### Summary of formation energy, volume per atom and density of states near the Fermi level for crystals of three elements

For 19 crystals of three elements we calculated the formation energy, volume per atom and density of states near the Fermi level with r2SCAN, running VASP, and the results are summarised below. Note on the columns: the mean atomic mass is taken from the formula, not calculated.

<table>
<tr><th>crystal</th><th>structure</th><th>formation energy (eV/atom)</th><th>mean atomic mass (u)</th><th>volume per atom (Å³)</th><th>DOS within 0.2 eV of the Fermi level (states/eV per atom)</th></tr>
<tr><td>SrMn3O4</td><td>P4/mmm</td><td>-2.0600</td><td>40</td><td>13.7</td><td>0.25</td></tr>
<tr><td>Al2CoNi</td><td>P4/mmm</td><td>-0.6167</td><td>43</td><td>11.5</td><td>0.53</td></tr>
<tr><td>Zr3Ti2N5</td><td>C2/m</td><td>-1.9354</td><td>44</td><td>11.1</td><td>0.38</td></tr>
<tr><td>Al2CoAg</td><td>Heusler</td><td>-0.1162</td><td>55</td><td>13.6</td><td>0.56</td></tr>
<tr><td>TiAlMo</td><td>half-Heusler</td><td>0.5765</td><td>57</td><td>18.8</td><td>1.41</td></tr>
<tr><td>NbAlNi2</td><td>Heusler</td><td>-0.4645</td><td>59</td><td>13.1</td><td>0.59</td></tr>
<tr><td>CsCu4S3</td><td>P4/mmm</td><td>-0.5435</td><td>60</td><td>18.9</td><td>0.50</td></tr>
<tr><td>CaNi2As2</td><td>I4/mmm</td><td>-0.7427</td><td>61</td><td>16.4</td><td>0.49</td></tr>
<tr><td>Al4Sb3As</td><td>Cmmm</td><td>0.2742</td><td>69</td><td>20.9</td><td>0.43</td></tr>
<tr><td>ZrHfSi3</td><td>Cc</td><td>-0.5635</td><td>71</td><td>16.2</td><td>0.44</td></tr>
<tr><td>AgBiO3</td><td>R-3</td><td>-0.6900</td><td>73</td><td>14.7</td><td>0.65</td></tr>
<tr><td>TiTa2C3</td><td>Immm</td><td>-0.8916</td><td>74</td><td>10.8</td><td>0.29</td></tr>
<tr><td>Pd2SiGe</td><td>P2_1/m</td><td>-0.4688</td><td>78</td><td>15.5</td><td>0.28</td></tr>
<tr><td>Cu2AgSb</td><td>F-43m</td><td>0.2723</td><td>89</td><td>16.6</td><td>0.28</td></tr>
<tr><td>RbCu4Te3</td><td>P4/mmm</td><td>-0.3253</td><td>90</td><td>24.0</td><td>0.32</td></tr>
<tr><td>TaNbN</td><td>P31m</td><td>-1.0654</td><td>96</td><td>13.4</td><td>0.34</td></tr>
<tr><td>In2Ni3Au</td><td>P6/mmm</td><td>-0.0493</td><td>100</td><td>16.6</td><td>0.77</td></tr>
<tr><td>ZnHg3Te4</td><td>Cmmm</td><td>-0.0875</td><td>147</td><td>27.8</td><td>0.43</td></tr>
<tr><td>YbPd2Pb2</td><td>I4/mmm</td><td>-0.4636</td><td>160</td><td>24.8</td><td>0.42</td></tr>
</table>

The formation energy generally follows the volume per atom: where one is larger, the other is usually higher. The tendency does not hold for CaNi2As2 against NbAlNi2: the volume per atom is larger for CaNi2As2 (16.4 Å³ against 13.1 Å³), whereas its formation energy is lower (-0.7427 eV/atom against -0.4645 eV/atom). Likewise, CsCu4S3 has a larger volume per atom than Al2CoAg (18.9 Å³ and 13.6 Å³ respectively), although the formation energy of CsCu4S3, -0.5435 eV/atom, is lower than that of Al2CoAg, -0.1162 eV/atom. TiAlMo and CsCu4S3 are close in volume per atom, 18.8 Å³ against 18.9 Å³, but not in formation energy, 0.5765 eV/atom against -0.5435 eV/atom. The largest volume per atom belongs to ZnHg3Te4 (27.8 Å³), the smallest volume per atom to TiTa2C3 (10.8 Å³).